You'll find 6 point defects in crystals that contain silver listed below together with their change in volume per atom and substitution energy, each calculated with PET-OMAD-S using UPET.

\begin{tabular}{lrrrr}
\hline
crystal & crystal structure & defect & change in volume (\%) & substitution energy (eV) \\
\hline
Ag3Bi & Cu3Au type & Cd-doped, cell of 32 atoms & -1.45 & -0.35 \\
Mg3Ag2Te4 & P-43m & Se-doped, cell of 36 atoms & -1.39 & -0.53 \\
Y2CoAgSb2 & R3m & Pt-doped, cell of 24 atoms & -0.65 & -1.62 \\
Na3In2Ag & Fd-3m & Zn-doped, cell of 24 atoms & -0.36 & 0.21 \\
LiAg7 & Fm-3m & Au-doped, cell of 32 atoms & 0.05 & -0.15 \\
AlGaAg2Te4 & I-4 & Ge-doped, cell of 32 atoms & 0.63 & 1.43 \\
\hline
\end{tabular}

Of all the crystals here, Ge-doped AlGaAg2Te4 has the largest change in volume per atom (0.63 %) and Cd-doped Ag3Bi the smallest (-1.45 %). There is a general tendency for the substitution energy to be higher where the change in volume per atom is larger. Take Pt-doped Y2CoAgSb2 and Cd-doped Ag3Bi, which do not fit: the change in volume per atom of Pt-doped Y2CoAgSb2 is larger (-0.65 %, against -1.45 % for Cd-doped Ag3Bi), whilst its substitution energy is lower (-1.62 eV, against -0.35 eV).

These are neutral defects, and the energies are for atoms swapped with the pure elements.